**Films with (11-20) faces: calculated mean nearest-neighbour distance and surface energy**

Listed below are 10 films with (11-20) faces together with their mean nearest-neighbour distance and surface energy, as calculated with MACE-MPA-0 in MACE 0.3.16.

```
crystal             crystal structure   film  mean nearest-neighbour distance (Å)  surface energy (J/m²)
Ag3Pd(11-20)                    P-6m2  5.6 Å                                2.789                  0.994
Al3In2Sb4As(11-20)                R3m  8.9 Å                                2.652                  0.397
CoCuSn2(11-20)                  P-3m1  7.9 Å                                2.542                  1.004
LiNbS2(11-20)                P6_3/mmc  5.0 Å                                2.423                  1.127
Al5As4P(11-20)                    R3m  8.0 Å                                2.414                  0.660
ZrHfNbN3(11-20)                  P3m1  4.8 Å                                2.167                  2.376
TaNbCN(11-20)                     R3m  4.7 Å                                2.152                  2.506
MoC(11-20)                    WC type  7.3 Å                                2.126                  3.199
ZnSnN2(11-20)                   P-6m2  3.6 Å                                2.087                  1.071
Si3SnC4(11-20)                   P3m1  6.4 Å                                1.862                  1.772
```

The mean nearest-neighbour distance and the surface energy broadly run against each other: where the mean nearest-neighbour distance is larger, the surface energy is usually lower. One exception is ZrHfNbN3(11-20): its mean nearest-neighbour distance of 2.167 Å is larger than that of ZnSnN2(11-20) (2.087 Å), but its surface energy, 2.376 J/m², is higher than the 1.071 J/m² of ZnSnN2(11-20). The mean nearest-neighbour distance spans a range from 1.862 Å for Si3SnC4(11-20) to 2.789 Å for Ag3Pd(11-20).